Table of density, minimum optical phonon frequency and volume per atom for crystals that contain palladium

This report covers 10 crystals that contain palladium. Their density, minimum optical phonon frequency and volume per atom were obtained from PET-OMAD-S calculations carried out with UPET 0.3.1.

| crystal | structure | density (g/cm³) | min. optical phonon at Γ (cm⁻¹) | volume per atom (Å³) |
|---|---|---|---|---|
| Rb2PdC2 | P-3m1 | 3.88 | 31.9 | 25.8 |
| PdPtSi | half-Heusler | 12.09 | 183.5 | 15.1 |
| BaSrPd4As4 | C2/m | 7.86 | 12.6 | 20.1 |
| PdSiGe | P4/nmm | 7.21 | -127.7 | 15.9 |
| LaPd2As2 | I4/mmm | 8.73 | 31.2 | 19.1 |
| HfPd | Cmcm | 13.08 | 90.3 | 18.1 |
| AuPdSn | I4/mmm | 12.67 | 53.8 | 18.4 |
| YInPd2 | Heusler | 9.25 | 78.3 | 18.7 |
| CoPdSi4 | P4/mmm | 5.50 | 145.2 | 14.0 |
| LiZnPd2 | Heusler | 9.00 | 151.1 | 13.2 |

Among these crystals, PdSiGe has the lowest minimum optical phonon frequency, -127.7 cm⁻¹, while PdPtSi has the highest minimum optical phonon frequency, 183.5 cm⁻¹. If you compare two crystals from the table, the one with the larger volume per atom usually has the lower minimum optical phonon frequency. Compare Rb2PdC2 with PdSiGe. Although Rb2PdC2 has a larger volume per atom (25.8 Å³ versus 15.9 Å³), its minimum optical phonon frequency is higher (31.9 cm⁻¹ versus -127.7 cm⁻¹). A word on the phonon table for those new to it: negative frequencies are how imaginary ones are written, and any structure that has them is not stable in this form.